## A table of ionisation energy, surface energy relative to the bulk and H2, band gap and electron affinity for films with (100) faces

We calculated the ionisation energy, surface energy relative to the bulk and H2, band gap and electron affinity of 9 films with (100) faces with PBEsol, using GPAW. The table shows the results.

| crystal | crystal structure | film | ionisation energy (eV) | surface energy against bulk and H2 (J/m²) | band gap (eV) | electron affinity (eV) |
|---|---|---|---|---|---|---|
| Si5C(100) | I-4m2 | 3.6 Å, H-capped | 4.31 | −0.136 | 0.8 | 3.481 |
| Si3Sn(100) | Pmma | 5.9 Å, H-capped | 4.76 | 0.173 | 1.2 | 3.587 |
| Si2Sn(100) | Imma | 4.0 Å, H-capped | 4.85 | 0.205 | 1.3 | 3.520 |
| SiGe(100) | Pmma | 9.8 Å, H-capped | 4.50 | 0.261 | 1.0 | 3.508 |
| SiGe2(100) | C2/m | 17.8 Å, H-capped | 4.32 | 0.289 | 0.7 | 3.592 |
| SiGeSn(100) | Imm2 | 8.3 Å, H-capped | 4.43 | 0.290 | 0.7 | 3.730 |
| SiGe3(100) | C2/m | 13.0 Å, H-capped | 4.47 | 0.317 | 0.7 | 3.813 |
| GeSn(100) | Pmma | 10.8 Å, H-capped | 4.36 | 0.344 | 0.4 | 3.964 |
| Ge(100) | P4_32_12 | 5.9 Å, H-capped | 5.11 | 0.451 | 1.2 | 3.865 |

As a tendency, the surface energy relative to the bulk and H2 increases with the electron affinity, so crystals with a larger electron affinity mostly show a higher surface energy relative to the bulk and H2. An exception is Si3Sn(100), whose electron affinity of 3.587 eV is larger than that of SiGe(100) (3.508 eV), while its surface energy relative to the bulk and H2, 0.173 J/m², is lower than that of SiGe(100), 0.261 J/m².